Using UPET at the PET-OMat-S+D3(BJ) level, I obtained the mean nearest-neighbour distance, interlayer binding energy and layer spacing for 6 sheets that contain tellurium, as tabulated below.

\begin{tabular}{lrrrr}
\hline
crystal & form & mean nearest-neighbour distance (Å) & binding energy of the two layers (J/m²) & layer spacing (Å) \\
\hline
Bi2Te3 & parallel, Te over a deeper Te & 3.0954 & 0.3853 & 10.198 \\
MnBi2Te4 & turned 180°, Te over Bi & 2.9743 & 0.3731 & 13.669 \\
Bi2TeSe2 & parallel, Se over Bi & 2.9429 & 0.3234 & 9.989 \\
ZnSnTe2 & turned 180°, Te over a hollow & 2.7117 & 0.3918 & 8.020 \\
GaTe & parallel, Te over Te & 2.5627 & 0.1762 & 9.062 \\
MoTeS & turned 180°, Te over Mo & 2.5154 & 0.6118 & 6.422 \\
\hline
\end{tabular}

As a rule, though not without exceptions, the crystals with a larger layer spacing are also those whose mean nearest-neighbour distance is larger. An exception: MnBi2Te4 has a larger layer spacing than Bi2Te3 (13.669 Å against 10.198 Å), yet its mean nearest-neighbour distance of 2.9743 Å is smaller than the 3.0954 Å of Bi2Te3.